# Table of volume per atom and band gap for crystals of space group R3m that contain bromine

Entries: 10 crystals of space group R3m that contain bromine. For each, volume per atom and band gap as calculated with r2SCAN (VASP). Calculations like these say nothing about whether each crystal can actually be made. Some of them exist only on paper.

```json
[
  {"crystal": "Mg2AsBr", "volume per atom (Å³)": 28.71, "band gap (eV)": 0.52},
  {"crystal": "NaYBr2Cl2", "volume per atom (Å³)": 27.85, "band gap (eV)": 4.33},
  {"crystal": "Y2MgP2Br2", "volume per atom (Å³)": 28.70, "band gap (eV)": 1.60},
  {"crystal": "Cs2SnBr3Cl3", "volume per atom (Å³)": 34.49, "band gap (eV)": 2.32},
  {"crystal": "NaScPBr", "volume per atom (Å³)": 23.34, "band gap (eV)": 2.44},
  {"crystal": "K2SeBr3Cl3", "volume per atom (Å³)": 29.64, "band gap (eV)": 2.25},
  {"crystal": "CsGeBr3", "volume per atom (Å³)": 36.40, "band gap (eV)": 1.51},
  {"crystal": "KScPBr", "volume per atom (Å³)": 26.71, "band gap (eV)": 2.45},
  {"crystal": "CsScPBr", "volume per atom (Å³)": 29.91, "band gap (eV)": 2.07},
  {"crystal": "RbScPBr", "volume per atom (Å³)": 28.24, "band gap (eV)": 2.42}
]
```

Of all entries, CsGeBr3 has the largest volume per atom and NaScPBr the smallest (36.40 Å³ and 23.34 Å³). Where the band gap is larger, the volume per atom is mostly smaller.

Cs2SnBr3Cl3 vs Mg2AsBr: the band gap of Cs2SnBr3Cl3 is larger (2.32 eV vs 0.52 eV), its volume per atom larger (34.49 Å³ vs 28.71 Å³). Contrary to the trend. NaYBr2Cl2 against NaScPBr is a further case. The band gap of NaYBr2Cl2 is larger (4.33 eV against 2.44 eV), while its volume per atom, at 27.85 Å³, is larger than the 23.34 Å³ found for NaScPBr.